For 12 films that contain magnesium, the mean nearest-neighbour distance, surface energy, band gap and ionisation energy were calculated with PBEsol using the unnamed plane-wave code. The values are given below.

| crystal | crystal structure | film | mean nearest-neighbour distance (Å) | surface energy (J/m²) | band gap (eV) | ionisation energy (eV) |
|---|---|---|---|---|---|---|
| Li2MgZrO4(100) | I-4m2 | 4.2 Å | 2.04 | 0.9 | 3.89 | 5.38 |
| Mg5Se2S3(010) | Cm | 4.1 Å | 2.39 | 0.5 | 3.32 | 6.61 |
| MgTa2O6(110) | Pmn2_1 | 8.9 Å | 1.87 | 1.5 | 3.03 | 8.29 |
| MgCdS2(11-20) | P3m1 | 8.1 Å | 2.42 | 0.5 | 2.49 | 6.36 |
| MgHgTe2(11-20) | R3m | 4.6 Å | 2.73 | 0.2 | 1.95 | 5.45 |
| MgSb2O6(100) | P4_2/mnm | 9.4 Å | 1.97 | 1.3 | 1.76 | 8.19 |
| Ba2MgAs2(100) | Cmc2_1 | 4.5 Å | 2.78 | 0.6 | 1.05 | 2.55 |
| Mg2SnS3(010) | Immm | 13.7 Å | 2.62 | 0.3 | 1.04 | 4.35 |
| BaMg2As2(11-20) | P-3m1 | 6.7 Å | 2.75 | 0.8 | 0.66 | 3.90 |
| Mg3N2(11-20) | R-3c | 10.8 Å | 2.05 | 1.6 | 0.53 | 3.00 |
| MgZn2N2(11-20) | P-3m1 | 9.9 Å | 1.93 | 1.7 | 0.44 | 4.43 |
| Mg4ZnO5(100) | C2/m | 17.2 Å | 2.03 | 3.1 | 0.28 | 4.30 |

Where a crystal has a larger band gap than another, its ionisation energy is in most cases higher as well. A counterexample is given by Li2MgZrO4(100) and MgSb2O6(100). Although Li2MgZrO4(100) has the larger band gap (3.89 eV against 1.76 eV), a lower ionisation energy is obtained for it (5.38 eV against 8.19 eV). Likewise, for Ba2MgAs2(100) and MgZn2N2(11-20) the band gap is larger for Ba2MgAs2(100) (1.05 eV against 0.44 eV), while the ionisation energy of Ba2MgAs2(100) is lower (2.55 eV against 4.43 eV). The largest band gap in the table is found for Li2MgZrO4(100) (3.89 eV), and the smallest band gap for Mg4ZnO5(100) (0.28 eV).